## Density of states near the Fermi level and defect formation energy, computed for hydrogen interstitials

This table contains 13 hydrogen interstitials with their density of states near the Fermi level and defect formation energy, calculated with r2SCAN in VASP.

```
crystal	crystal structure	defect	DOS within 0.4 eV of the Fermi level (states/eV per atom)	defect formation energy (eV)
MgRuN2	R3m	H interstitial, cell of 29 atoms	0.41	-0.50
TiMo7N8	P3m1	H interstitial, cell of 33 atoms	0.40	1.94
TiN	rock salt	H interstitial, cell of 33 atoms	0.40	2.47
AlCu	P4/mmm	H interstitial, cell of 33 atoms	0.28	1.21
RhRu11	Amm2	H interstitial, cell of 37 atoms	0.77	0.33
Si5Ge5Pb2	P3m1	H interstitial, cell of 37 atoms	0.12	1.11
NaPt3B	P6/mmm	H interstitial, cell of 31 atoms	0.26	0.19
Ti2CN	Pmmn	H interstitial, cell of 33 atoms	0.29	1.61
Y	hcp	H interstitial, cell of 37 atoms	1.56	-1.18
Hf6C5	C2/m	H interstitial, cell of 34 atoms	0.22	-0.70
Co9Ge4B2	I-42m	H interstitial, cell of 31 atoms	0.48	0.13
In2Ni	antifluorite	H interstitial, cell of 25 atoms	0.42	0.45
Al2Ni	CdI2 type	H interstitial, cell of 28 atoms	0.38	0.32
```

The values of defect formation energy give no clear indication of density of states near the Fermi level here. Density of states near the Fermi level: maximum 1.56 states/eV per atom for the H interstitial in Y, minimum 0.12 states/eV per atom for the H interstitial in Si5Ge5Pb2.